## Density and effective electron mass of crystals that contain titanium

For 11 crystals that contain titanium, the density and effective electron mass were calculated with r2SCAN. The calculations were run in the unnamed plane-wave code, and the results are collected in the table. The mean atomic mass is not a calculated result but follows from the formula.

```
crystal,structure,mean atomic mass (u),density (g/cm³),electron mass (mₑ)
TiC2O6,C222,19,2.7,2.04
CaTiO3,cubic perovskite,27,4.0,0.58
ZrTiAl4O10,Amm2,25,4.0,3.89
SrSc2TiO6,R32,32,4.2,1.21
TiO2,P4_2/nmc,27,4.5,0.79
HfTi2SnO8,P2,43,5.7,1.36
BaTiO3,cubic perovskite,47,6.1,0.64
Ba2TiPbO6,P4mm,63,7.2,0.43
ZrTi3Co4Sb4,P-43m,80,7.7,1.93
TiSnPb2O6,P4mm,68,8.5,0.53
TiSnPb2O6,Fm-3m,68,8.7,0.30
```

In general, the density is higher where the mean atomic mass is higher. This does not hold for every pair. ZrTi3Co4Sb4 has a higher mean atomic mass than TiSnPb2O6 (Fm-3m) (80 u against 68 u), but a lower density (7.7 g/cm³ against 8.7 g/cm³). For ZrTi3Co4Sb4 and TiSnPb2O6 (Fm-3m), the ordering in density is set by the volume per atom. The atoms of ZrTi3Co4Sb4 take up more room (17.2 Å³ against 12.9 Å³), and this outweighs their higher mass, since density is the ratio of the two. The 3 crystals that contain lead have a mean density of 8.1 g/cm³, the others one of 4.9 g/cm³.